### Data for sheets that contain tungsten: calculated ionisation energy and electron affinity

Listed here are 9 sheets that contain tungsten with their ionisation energy and electron affinity. These are calculated values, obtained with PBE in GPAW, not measurements. All structures were first relaxed with PBEsol. Only then were the listed properties calculated, with a different method.

```
crystal    ionisation energy (eV)  electron affinity (eV)
W3MoS8                      5.757                    3.91
WS2                         5.695                    3.75
WTeSe                       4.785                    3.37
HfW2Se3S3                   5.619                    5.29
WTe2                        4.679                    3.47
WMo2S6                      5.851                    4.13
WMo3S8                      5.874                    4.10
WSeS                        5.337                    3.62
WSe2                        5.076                    3.40
```

The ionisation energy ranges from 4.679 eV for WTe2 to 5.874 eV for WMo3S8. Broadly, the electron affinity follows the ionisation energy: a higher ionisation energy mostly goes with a larger electron affinity. W3MoS8 and HfW2Se3S3 show an exception. The ionisation energy is higher for W3MoS8 (5.757 eV, against 5.619 eV for HfW2Se3S3), yet the electron affinity of W3MoS8 is smaller: 3.91 eV against 5.29 eV. For the 6 crystals that contain sulfur, the mean ionisation energy comes to 5.689 eV. The remaining crystals give a mean of 4.847 eV.